Here we turn to 11 crystals of space group P-4m2. Their volume per atom and band gap, as calculated with PBEsol+D3 in SIESTA 5.4.2, are listed in the table that follows.

```
crystal,volume per atom (Å³),band gap (eV)
AlBN2,8.054,2.9
GaBN2,8.386,3.0
GaAlN2,10.872,3.0
AlBP2,15.763,0.5
Ga2AsP,21.363,1.2
Ga3AlAs4,22.826,0.9
Ga2SbP,24.058,0.2
GaInAs2,25.288,0.0
Cd2SeS,25.862,0.9
GaIn3Sb2As2,29.858,0.0
GaInSb2,31.482,0.0
```

If we separate out the 3 crystals that contain nitrogen, their mean band gap comes to 3.0 eV, compared with 0.5 eV for the others. We can see a general tendency here: where the volume per atom is larger, the band gap is mostly smaller. Cd2SeS is one case that doesn't fit. Its volume per atom of 25.862 Å³ is larger than the 24.058 Å³ of Ga2SbP. Its band gap of 0.9 eV is larger than the 0.2 eV of Ga2SbP.

Calculations with PBEsol+D3 usually underestimate band gaps compared with measurement.